The defect formation energy, maximum shift of a host atom and outward shift of the neighbours of 11 germanium vacancies follow, all computed in VASP 6.6.1 with LDA.

```
crystal	crystal structure	defect	defect formation energy (eV)	max. shift of a host atom (Å)	mean outward shift of neighbours (Å)
GeBiSbTe4	–	Ge vacancy, sheet, cell of 27 atoms	1.45	0.305	-0.292
GeO2	P3_221	Ge vacancy, cell of 26 atoms	12.61	0.663	-0.248
Mg2SiGeN4	P2_1	Ge vacancy, cell of 31 atoms	9.97	0.292	0.164
Si2GeN4	P2_1/m	Ge vacancy, cell of 27 atoms	9.92	0.148	0.081
Co4Si3Ge	R3	Ge vacancy, cell of 31 atoms	2.25	0.113	-0.046
Si3Ge4Sn	P-43m	Ge vacancy, cell of 31 atoms	2.11	1.482	-0.432
SiGe	R3m	Ge vacancy (next to 1 Ge and 3 Si), +2.4% biaxial strain in the (0001) plane, cell of 31 atoms	3.64	0.233	-0.128
Pt6SiGe2	P-62m	Ge vacancy, cell of 26 atoms	2.61	0.527	-0.080
GeSnO4	Cmmm	Ge vacancy, cell of 23 atoms	12.41	0.232	0.133
Ge3N4	I-43d	Ge vacancy, cell of 27 atoms	8.80	0.111	-0.003
Ge2Sn	P3m1	Ge vacancy (next to 4 Ge), cell of 23 atoms	1.59	2.001	-0.575
```

Crystals with a higher defect formation energy tend to have a larger outward shift of the neighbours as well. Compare the Ge vacancy in GeO2 with the Ge vacancy in Ge3N4: the defect formation energy of the Ge vacancy in GeO2 is higher at 12.61 eV (against 8.80 eV), but its outward shift of the neighbours of −0.248 Å is smaller than the −0.003 Å of the Ge vacancy in Ge3N4. Another case: the Ge vacancy in SiGe shows a higher defect formation energy than the Ge vacancy in Co4Si3Ge does (3.64 eV and 2.25 eV), and still its outward shift of the neighbours, at −0.128 Å, is smaller than the −0.046 Å of the Ge vacancy in Co4Si3Ge. At the top in defect formation energy stands the Ge vacancy in GeO2 with 12.61 eV, at the bottom the Ge vacancy in GeBiSbTe4 with 1.45 eV. Crystals that contain nitrogen (3 in the table) average 9.56 eV in defect formation energy, against 4.83 eV for the others. With almost equal defect formation energies (12.61 eV and 12.41 eV), the Ge vacancy in GeO2 and the Ge vacancy in GeSnO4 still differ clearly in outward shift of the neighbours: −0.248 Å against 0.133 Å.

Each defect is neutral. Atoms removed or added are exchanged with the pure elements.